### Crystals that contain aluminium: calculated densities of states near the Fermi level

Listed are 11 crystals that contain aluminium with their densities of states near the Fermi level, as calculated by PBEsol in GPAW 26.7.0 with local orbitals. Mean atomic masses were determined from the formulae and are not outputs of the calculations.

| crystal | mean atomic mass (u) | DOS within 0.2 eV of the Fermi level (states/eV per atom) |
|---|---|---|
| ZnAl4Cu (I422) | 39.5 | 0.27 |
| Al2InAsN2 (Imm2) | 45.3 | 0.20 |
| CaAl2Ge2 (P-3m1) | 47.9 | 0.12 |
| AlCoCu (half-Heusler) | 49.8 | 0.82 |
| AlAs (P6_3/mmc) | 51.0 | 0.26 |
| Al2CoRu (Heusler) | 53.5 | 0.61 |
| SrAl2Ge2 (P-3m1) | 57.4 | 0.12 |
| MnAlBi2O6 (R3) | 59.6 | 0.29 |
| AlRuBi2O6 (R-3) | 64.2 | 0.45 |
| AlSb (P6_3/mmc) | 74.4 | 0.59 |
| AlGaBSb3 (P3m1) | 78.8 | 0.04 |

Of the crystals listed, AlCoCu has the highest density of states near the Fermi level, at 0.82 states/eV per atom, and AlGaBSb3 the lowest, at 0.04 states/eV per atom. Within this set, the density of states near the Fermi level cannot be inferred from the mean atomic mass, as no clear relation between them is seen.